### Notes on mean nearest-neighbour distance, density of states near the Fermi level, layer spacing and work function in sheets that contain tellurium

Calculated mean nearest-neighbour distance, density of states near the Fermi level, layer spacing and work function for 7 sheets that contain tellurium (PBE+D3(BJ), the unnamed code).

```
crystal                  form  mean nearest-neighbour distance (Å)  DOS within 0.2 eV of the Fermi level (states/eV per atom)  layer spacing (Å)  work function (eV)
WMoTe4               4 layers                               2.7397                                                      0.257              6.771                4.38
MoTe2                3 layers                               2.7310                                                      0.318              6.662                4.45
MoTeSe               5 layers                               2.6034                                                      0.354              6.543                4.65
TaGaTe4              2 layers                               2.7755                                                      0.415              6.573                4.81
TiTe2                4 layers                               2.7502                                                      0.487              6.420                4.83
ZrTe2                3 layers                               2.8897                                                      0.329              6.585                4.89
In2Te3   parallel, Te over In                               2.9348                                                      0.522              9.739                5.27
```

Where the work function is larger, the density of states near the Fermi level tends to be higher as well. Against the trend, ZrTe2 has a density of states near the Fermi level of 0.329 states/eV per atom, lower than the 0.415 states/eV per atom of TaGaTe4, even though its work function of 4.89 eV is larger than the 4.81 eV of TaGaTe4. The 3 crystals that contain molybdenum have a mean density of states near the Fermi level of 0.310 states/eV per atom, the others one of 0.438 states/eV per atom.